Calculations with r2SCAN in the unnamed plane-wave code give the minimum direct gap, electron affinity and mean nearest-neighbour distance of the 19 films with (110) faces shown in the table.

| crystal | crystal structure | film | minimum direct gap (eV) | electron affinity (eV) | mean nearest-neighbour distance (Å) |
|---|---|---|---|---|---|
| Ti3Pb2O8(110) | C2/m | 16.0 Å | 2.504 | 3.078 | 1.9577 |
| GeO2(110) | rutile | 15.7 Å | 2.229 | 5.954 | 1.8506 |
| MgZnTe2(110) | I-42d | 15.5 Å | 2.601 | 3.152 | 2.6609 |
| ThSiO4(110) | I4_1/amd | 7.6 Å | 4.618 | 2.621 | 1.7540 |
| InSb(110) | zinc blende | 9.3 Å | 1.094 | 3.793 | 2.8237 |
| ZnCN2(110) | I-42d | 15.5 Å | 3.828 | 2.891 | 1.4007 |
| YSc2N3(110) | I4/mmm | 9.3 Å | 0.446 | 2.856 | 2.2176 |
| Pb2SeS(110) | P4mm | 12.3 Å | 1.591 | 3.057 | 2.7700 |
| Cs3AlF6(110) | Fm-3m | 9.8 Å | 5.763 | 1.208 | 2.1612 |
| MgO(110) | – | 10 Å, Mg at the surface | 2.690 | 2.148 | 2.0456 |
| HfO2(110) | Pca2_1 | 10.9 Å | 4.501 | 1.513 | 2.0404 |
| InAs(110) | zinc blende | 15.1 Å | 0.780 | 4.299 | 2.6308 |
| InAgSe2(110) | I-42d | 10.7 Å | 1.330 | 4.561 | 2.5756 |
| KNaSe(110) | half-Heusler | 12.9 Å | 2.403 | 1.783 | 3.0524 |
| In2GeTe(110) | I-42d | 6.8 Å | 0.773 | 4.236 | 2.7057 |
| In2PN(110) | – | 8 Å, N at the surface | 0.390 | 4.754 | 2.2654 |
| LiZnP(110) | – | 14 Å, Li at the surface | 1.774 | 2.816 | 2.4402 |
| CdGeAs2(110) | I-42d | 12.6 Å | 0.996 | 4.374 | 2.4709 |
| LiCl(110) | rock salt | 19.7 Å | 5.946 | 1.086 | 2.4835 |

Of all entries, GeO2(110) has the largest electron affinity (5.954 eV) and LiCl(110) the smallest (1.086 eV). A larger minimum direct gap mostly goes with a smaller electron affinity in this table. Compare GeO2(110) and YSc2N3(110): the minimum direct gap is 2.229 eV for GeO2(110) and 0.446 eV for YSc2N3(110), so GeO2(110) has the larger minimum direct gap. Its electron affinity, however, is larger: 5.954 eV against 2.856 eV.